# Band gap and electron affinity for a set of sheets that contain oxygen

Calculated band gap and electron affinity are tabulated for 13 sheets that contain oxygen. Calculations were done with HSE06@PBE in GPAW. Prior to these calculations, all structures had been relaxed with r2SCAN+D3(BJ).

```
crystal           form  band gap (eV)  electron affinity (eV)
Mg2H2O3       2 layers          4.310                   0.805
NbI2O         2 layers          1.684                   3.809
AgNO2         3 layers          2.349                   5.049
PtO2          4 layers          2.913                   5.113
CdH2O2        4 layers          3.454                   2.103
AlHO2         2 layers          6.025                   0.940
AlClO     single layer          7.506                   1.361
TeSeO6    single layer          4.449                   6.060
LiHO          5 layers          5.503                   0.823
LaIO      single layer          5.385                   1.815
As2O3     single layer          5.345                   1.472
Sb2S2O        2 layers          2.379                   3.383
Ge3Sb2O9      2 layers          4.776                   1.756
```

Where the electron affinity is larger, the band gap is usually smaller. Compare TeSeO6 (electron affinity 6.060 eV, band gap 4.449 eV) with Sb2S2O (electron affinity 3.383 eV, band gap 2.379 eV). TeSeO6 has the larger electron affinity, yet the larger band gap. At 7.506 eV, the band gap of AlClO is the largest in the table. The smallest is that of NbI2O, at 1.684 eV.